**Computed mean nearest-neighbour distance, transverse speed of sound and shear modulus of crystals that contain germanium**

Covered here: 11 crystals that contain germanium, each with its mean nearest-neighbour distance, transverse speed of sound and shear modulus as calculated by PET-MAD-S 1.6 in UPET.

```
crystal,structure,mean nearest-neighbour distance (Å),transverse speed of sound (km/s),shear modulus (GPa)
GeSnPb2,R3m,2.797,1.49,16
Sr2Au3PdGe4,C222,2.731,1.66,25
Ge4Sn3Te6Se,Cm,2.856,1.78,19
Sr2AuPd3Ge4,C222,2.698,1.95,31
GeSn2Te2Se,P-3m1,3.012,2.05,26
CdCu2GeS4,P1,2.295,2.39,26
BeGeAsP,I2_12_12_1,2.246,3.68,56
Si8Ge7C,C2,2.240,3.85,59
WMoSi2Ge2,Amm2,2.616,4.03,153
Si3Ge,P-4m2,2.370,4.08,52
Si11Ge,P3m1,2.361,4.60,55
```

Sorting by transverse speed of sound shows a tendency: the higher the transverse speed of sound, the higher the shear modulus, with some departures. Si3Ge and BeGeAsP run against this tendency: Si3Ge has the higher transverse speed of sound of the two (4.08 km/s against 3.68 km/s), yet its shear modulus is lower (52 GPa against 56 GPa).